For 12 crystals that contain vanadium we compute the volume per atom, formation energy and density with MS-PBEl in VASP. The table gives the values. We compute the mean atomic mass from the formula rather than from the simulations.

```
crystal   structure  volume per atom (Å³)  formation energy (eV/atom)  density (g/cm³)  mean atomic mass (u)
V6SnPb         Pm-3                15.362                     -0.0023             8.53                  78.9
V2In         I4/mmm                15.950                     -0.0059             7.52                  72.2
V2Sn         I4/mmm                15.714                     -0.1444             7.77                  73.5
V6SnSb         Pm-3                14.988                     -0.2295             7.56                  68.3
V6SiSn         Pm-3                13.995                     -0.2649             6.71                  56.6
V2Si3Ge        Amm2                13.115                     -0.2980             5.46                  43.1
V3WSi2C2       P3m1                11.678                     -0.3695             7.41                  52.1
V3Ga2WC2       P3m1                12.212                     -0.4085             8.50                  62.5
V3Al2WC2       P3m1                12.275                     -0.4119             7.01                  51.8
Ta2VCN2          Pm                10.911                     -0.6730            11.49                  75.5
V6CN2         P-31m                10.596                     -0.7990             6.02                  38.4
Ta2VN3          R32                10.118                     -1.0510            12.44                  75.8
```

V2In gives the largest volume per atom, 15.950 Å³. At the other end, Ta2VN3 gives 10.118 Å³. Crystals with a higher formation energy mostly have a larger volume per atom as well. A comparison of V3WSi2C2 and V3Al2WC2 runs against this tendency. V3WSi2C2 has the higher formation energy of the two (-0.3695 eV/atom against -0.4119 eV/atom), while its volume per atom (11.678 Å³) is smaller than that of V3Al2WC2 (12.275 Å³). The mean volume per atom is 10.542 Å³ among the 3 crystals that contain nitrogen and 13.921 Å³ among the others.